## Computed work function and density of states near the Fermi level of films that contain gold

Below you will find work function and density of states near the Fermi level of 9 films that contain gold. The numbers come from PBE+D3(BJ) calculations run in GPAW. The geometries were taken as relaxed with PBEsol, a different method from the one used for these results.

| crystal | crystal structure | film | work function (eV) | DOS within 0.2 eV of the Fermi level (states/eV per atom) |
|---|---|---|---|---|
| InAu3(100) | Pmmn | 7.1 Å | 4.64 | 0.4 |
| InAuSn(0001) | R-3m | 7.6 Å | 4.17 | 0.5 |
| AgAu2(010) | Immm | 8.2 Å | 4.65 | 0.3 |
| Sr2AuC(001) | – | 10 Å, Au at the surface | 2.86 | 1.0 |
| Cu2AuSn(001) | Cmcm | 8.8 Å | 4.38 | 0.3 |
| Cu2Au(001) | – | 11 Å, Au at the surface | 5.01 | 0.3 |
| In2Au(111) | antifluorite | 11.3 Å | 4.04 | 0.5 |
| Sr4AuHgC2(001) | – | 10 Å, Hg at the surface | 2.83 | 1.1 |
| Cu3AuSn4(10-10) | P-3m1 | 10.8 Å | 4.22 | 0.5 |

Sorting by work function mostly sorts by density of states near the Fermi level in reverse: crystals with a larger work function generally show a lower density of states near the Fermi level. The trend breaks for InAu3(100) and Cu2AuSn(001). With 4.64 eV against 4.38 eV, the work function of InAu3(100) is larger, while its density of states near the Fermi level of 0.4 states/eV per atom is higher than the 0.3 states/eV per atom of Cu2AuSn(001). The work function is largest for Cu2Au(001), at 5.01 eV, and smallest for Sr4AuHgC2(001), at 2.83 eV. Averaged over the 3 crystals that contain copper, the work function is 4.54 eV. The others average 3.87 eV.